Density of states near the Fermi level and distance to the site's neighbours, computed for nickel-doped crystals

Listed are 18 nickel-doped crystals. For each, density of states near the Fermi level and distance to the site's neighbours were calculated with PBEsol, using Quantum ESPRESSO.

| crystal | crystal structure | defect | DOS within 0.4 eV of the Fermi level (states/eV per atom) | mean distance to neighbours (Å) |
|---|---|---|---|---|
| Cu2Sb | P4/nmm | Ni-doped, cell of 24 atoms | 0.321 | 2.6306 |
| GaInPt | half-Heusler | Ni-doped, cell of 24 atoms | 0.424 | 2.5601 |
| CaIr2 | cubic Laves | Ni-doped, cell of 24 atoms | 0.856 | 2.6110 |
| AuPt | R-3m | Ni-doped, cell of 32 atoms | 0.726 | 2.7825 |
| Zr2Rh | I4/mcm | Ni-doped, cell of 24 atoms | 1.223 | 2.7336 |
| V3Au | Pm-3n | Ni-doped, cell of 32 atoms | 1.367 | 2.5914 |
| MnBe2Co | Heusler | Ni-doped, cell of 32 atoms | 0.408 | 2.2747 |
| GaInTe2 | R-3m | Ni-doped, cell of 28 atoms | 0.323 | 2.7129 |
| Co2Cu | P-3m1 | Ni-doped, cell of 27 atoms | 0.838 | 2.4654 |
| SnP | rock salt | Ni-doped, cell of 32 atoms | 0.339 | 2.6115 |
| V3Co | Pm-3n | Ni-doped, cell of 32 atoms | 1.001 | 2.5784 |
| MnTe | NiAs type | Ni-doped, cell of 36 atoms | 0.479 | 2.7694 |
| WSiGe | P4/nmm | Ni-doped, cell of 24 atoms | 0.353 | 2.5952 |
| ZrCo2 | cubic Laves | Ni-doped, cell of 24 atoms | 1.212 | 2.4152 |
| TiCrN2 | P4/mmm | Ni-doped, cell of 32 atoms | 0.523 | 2.1168 |
| HgPtSn | half-Heusler | Ni-doped, cell of 24 atoms | 0.434 | 2.6586 |
| CrFeB4 | P-6m2 | Ni-doped, cell of 24 atoms | 0.454 | 2.1022 |
| Al7Co | P-6m2 | Ni-doped, cell of 32 atoms | 0.480 | 2.4336 |

No clear dependence of density of states near the Fermi level on distance to the site's neighbours is apparent in these data. Ni-doped Cu2Sb and Ni-doped CaIr2 have nearly the same distance to the site's neighbours (2.6306 Å and 2.6110 Å) but clearly different density of states near the Fermi level (0.321 states/eV per atom and 0.856 states/eV per atom).